Crystals that contain aluminium: minimum optical phonon frequency, maximum zone-centre phonon frequency without LO shift, Poisson's ratio and Debye temperature

Below are 11 crystals that contain aluminium with their minimum optical phonon frequency, maximum zone-centre phonon frequency without LO shift, Poisson's ratio and Debye temperature. We computed them with SevenNet-l3i5, using SevenNet 0.13.0.

```json
[
  {"crystal": "LuScAl2O6 (P3m1)", "min. optical phonon at Γ (cm⁻¹)": 42.65, "max. phonon at Γ, no LO shift (cm⁻¹)": 850.9, "Poisson's ratio": 0.2600, "elastic Debye temperature (K)": 441.72},
  {"crystal": "Ti4TaAlGa4 (C2/m)", "min. optical phonon at Γ (cm⁻¹)": 68.00, "max. phonon at Γ, no LO shift (cm⁻¹)": 310.6, "Poisson's ratio": 0.3810, "elastic Debye temperature (K)": 276.20},
  {"crystal": "Y3Sc2AlN6 (P2/m)", "min. optical phonon at Γ (cm⁻¹)": 48.03, "max. phonon at Γ, no LO shift (cm⁻¹)": 615.6, "Poisson's ratio": 0.2522, "elastic Debye temperature (K)": 629.74},
  {"crystal": "AlGa3Ag4Te8 (C2)", "min. optical phonon at Γ (cm⁻¹)": 25.55, "max. phonon at Γ, no LO shift (cm⁻¹)": 284.4, "Poisson's ratio": 0.3503, "elastic Debye temperature (K)": 162.36},
  {"crystal": "LaAlNiSb (Pmn2_1)", "min. optical phonon at Γ (cm⁻¹)": 42.18, "max. phonon at Γ, no LO shift (cm⁻¹)": 331.8, "Poisson's ratio": 0.3173, "elastic Debye temperature (K)": 243.55},
  {"crystal": "AlCoNiCu (I-4m2)", "min. optical phonon at Γ (cm⁻¹)": 180.74, "max. phonon at Γ, no LO shift (cm⁻¹)": 325.8, "Poisson's ratio": 0.3536, "elastic Debye temperature (K)": 431.84},
  {"crystal": "AlGaIn2O6 (R3)", "min. optical phonon at Γ (cm⁻¹)": 135.04, "max. phonon at Γ, no LO shift (cm⁻¹)": 638.2, "Poisson's ratio": 0.3126, "elastic Debye temperature (K)": 522.89},
  {"crystal": "Al3BSb3As (R3m)", "min. optical phonon at Γ (cm⁻¹)": 44.25, "max. phonon at Γ, no LO shift (cm⁻¹)": 449.5, "Poisson's ratio": 0.3128, "elastic Debye temperature (K)": 274.27},
  {"crystal": "Al3SbAs2 (Cm)", "min. optical phonon at Γ (cm⁻¹)": 55.58, "max. phonon at Γ, no LO shift (cm⁻¹)": 338.7, "Poisson's ratio": 0.3076, "elastic Debye temperature (K)": 298.25},
  {"crystal": "NaLiAl2O4 (C2/m)", "min. optical phonon at Γ (cm⁻¹)": 184.29, "max. phonon at Γ, no LO shift (cm⁻¹)": 670.0, "Poisson's ratio": 0.2373, "elastic Debye temperature (K)": 802.40},
  {"crystal": "AlNiAg (R3m)", "min. optical phonon at Γ (cm⁻¹)": 75.86, "max. phonon at Γ, no LO shift (cm⁻¹)": 379.9, "Poisson's ratio": 0.3972, "elastic Debye temperature (K)": 265.56}
]
```

Of all crystals here, AlNiAg has the highest Poisson's ratio (0.3972) and NaLiAl2O4 the lowest Poisson's ratio (0.2373). A higher Poisson's ratio tends to go with a lower maximum zone-centre phonon frequency without LO shift. The trend fails for AlNiAg and AlGa3Ag4Te8. AlNiAg has the higher Poisson's ratio of the two, 0.3972 against 0.3503. Still, its maximum zone-centre phonon frequency without LO shift is higher, at 379.9 cm⁻¹ against 284.4 cm⁻¹. The 3 crystals that contain oxygen have a mean Poisson's ratio of 0.2700. For the others, the mean is 0.3340. AlGaIn2O6 and Al3SbAs2 have nearly the same Poisson's ratio (0.3126 and 0.3076). Their maximum zone-centre phonon frequency without LO shift differs clearly: 638.2 cm⁻¹ against 338.7 cm⁻¹.